This table holds calculated maximum atomic spin moment and gap between filled and empty levels for 7 point defects in crystals that contain oxygen. The method is PBE0@PBE, the program GPAW. These calculations use structures previously relaxed with PBE.

| crystal | crystal structure | defect | max. spin moment of an atom (μB) | gap between filled and empty levels (eV) |
|---|---|---|---|---|
| Al2O3 | C2/m | H interstitial, cell of 31 atoms | 0.17 | 3.48 |
| La2YAlO6 | R-3 | 8.33% N | 0.26 | 2.43 |
| La2O3 | P-3m1 | N-doped, cell of 30 atoms | 0.28 | 2.66 |
| Si3GeO8 | P2/m | 6.25% N | 0.29 | 3.28 |
| BaO2 | I4/mmm | Lu-doped, cell of 24 atoms | 0.34 | 3.56 |
| K2TaNbO6 | Fm-3m | O interstitial, cell of 31 atoms | 0.85 | 3.82 |
| NbSbO5 | Cc | Nb vacancy, cell of 27 atoms | 0.88 | 2.21 |

The largest maximum atomic spin moment in the table belongs to the Nb vacancy in NbSbO5, 0.88 μB, the smallest to the H interstitial in Al2O3, 0.17 μB. No clear link between gap between filled and empty levels and maximum atomic spin moment appears in these data.